The table lists the volume per atom, density of states at the Fermi level, formation energy and density of 7 crystals of four elements, calculated with WC in SIESTA.

```
crystal	volume per atom (Å³)	DOS at the Fermi level (states/eV per atom)	formation energy (eV/atom)	density (g/cm³)
GaInAsN	19.301	0.1	-0.18	5.9
GaInSbAs	29.181	0.1	-0.10	5.4
ZrSiGeC	18.499	0.3	0.00	4.6
TaSiGeC	16.610	0.4	0.31	7.3
NbSiGeC	16.788	0.6	0.31	5.1
SnGeSiC	18.781	0.0	0.39	5.1
SiGePbC	20.184	0.1	0.61	6.6
```

As the density of states at the Fermi level increases, the volume per atom mostly decreases. The tendency fails for GaInSbAs and SnGeSiC. Although GaInSbAs has the higher density of states at the Fermi level, 0.1 states/eV per atom against 0.0 states/eV per atom, its volume per atom of 29.181 Å³ is larger than the 18.781 Å³ of SnGeSiC. The highest density of states at the Fermi level in the table belongs to NbSiGeC, at 0.6 states/eV per atom, and the lowest to SnGeSiC, at 0.0 states/eV per atom.

Not all of these crystals are necessarily makeable, and calculations like these cannot tell. Some exist only on paper.